## Table: mean nearest-neighbour distance and lattice parameter c of crystals of space group Cmc2_1

Calculations with Stillinger-Weber in LAMMPS gave the mean nearest-neighbour distance and lattice parameter c listed here. The table holds 12 crystals of space group Cmc2_1. Mean atomic mass comes from the formula alone. No calculation is needed.

```
crystal    mean nearest-neighbour distance (Å)  mean atomic mass (u)  c (Å)
Cd2HgTe3                                  2.80                134.70  7.473
CdHg2Se3                                  2.62                125.08  7.011
CdHg2Se2S                                 2.57                117.27  6.910
Zn2CdTe3                                  2.67                104.33  7.191
Cd3TeSe2                                  2.65                103.80  7.138
Zn3Te2Se                                  2.55                 88.39  6.869
Cd2HgS3                                   2.53                 86.93  6.746
Cd3SeS2                                   2.54                 80.05  6.817
Zn2CdSe3                                  2.49                 80.01  6.696
Zn3TeS2                                   2.41                 64.64  6.537
Zn3Se2S                                   2.39                 64.36  6.452
Zn2CdS3                                   2.38                 56.56  6.432
```

Cd2HgTe3 has the largest mean nearest-neighbour distance, at 2.80 Å. Zn2CdS3 has the smallest, at 2.38 Å. In this table, mean nearest-neighbour distance and lattice parameter c give the same order of crystals, without exception.